## Crystals that contain germanium: calculated effective hole mass and effective electron mass

The values in the table below are the effective hole mass and effective electron mass of 6 crystals that contain germanium, calculated with HSE06 using VASP. The crystal structures themselves had been relaxed beforehand with PBEsol. The mean atomic mass in the table is not a result of the calculations but follows directly from the formula.

```
crystal       structure  mean atomic mass (u)  hole mass (mₑ)  electron mass (mₑ)
ZnCu2GeS4           I-4                 49.17           0.461                0.22
Zn2Cu4SiGeS8         C2                 46.38           0.597                0.29
Zn2GeO4          spinel                 38.20           1.168                0.26
MgZn3Ge2O8         R-3m                 35.26           1.177                0.28
GeO2           P4_12_12                 34.88           2.651                0.44
Mg2GeO4          spinel                 26.46           0.924                0.35
```

- The effective hole mass and the mean atomic mass broadly run against each other here, so that a larger effective hole mass usually comes with a lower mean atomic mass.
- Not every pair fits, though. MgZn3Ge2O8 has an effective hole mass of 1.177 mₑ and Mg2GeO4 one of 0.924 mₑ, so MgZn3Ge2O8 is the one with the larger effective hole mass, and still its mean atomic mass of 35.26 u is higher than the 26.46 u of Mg2GeO4.
- The largest effective hole mass belongs to GeO2 and the smallest effective hole mass belongs to ZnCu2GeS4, with values of 2.651 mₑ and 0.461 mₑ.